**Calculated volume per atom and band gap for crystals of space group P2**

Each row is one of 14 crystals of space group P2, with its calculated volume per atom and band gap. The method was PBEsol, and the program was Quantum ESPRESSO 7.5.

| crystal | volume per atom (Å³) | band gap (eV) |
|---|---|---|
| ZrHfGe2O8 | 12.241 | 3.563 |
| NbSiGeO6 | 17.156 | 0.000 |
| Zr2Hf2CN2 | 13.582 | 0.000 |
| Zr2TiSi3O12 | 15.909 | 4.184 |
| AlGa2InP2N2 | 16.267 | 0.000 |
| TaNbAl2O8 | 9.984 | 3.362 |
| Li2MnFeO4 | 8.719 | 0.000 |
| La4Cu2AgAuSe8 | 23.358 | 0.943 |
| HfTi2WO8 | 12.312 | 0.000 |
| CaZnW2O8 | 11.933 | 3.236 |
| Ge3SnO8 | 9.896 | 1.642 |
| Cd2WMoO8 | 12.425 | 2.489 |
| Sc2TaNbO8 | 11.526 | 3.717 |
| Si2GeSnO8 | 9.104 | 2.867 |

No clear link between band gap and volume per atom appears here.

With PBEsol, expect band gaps that are usually too small compared with measurement.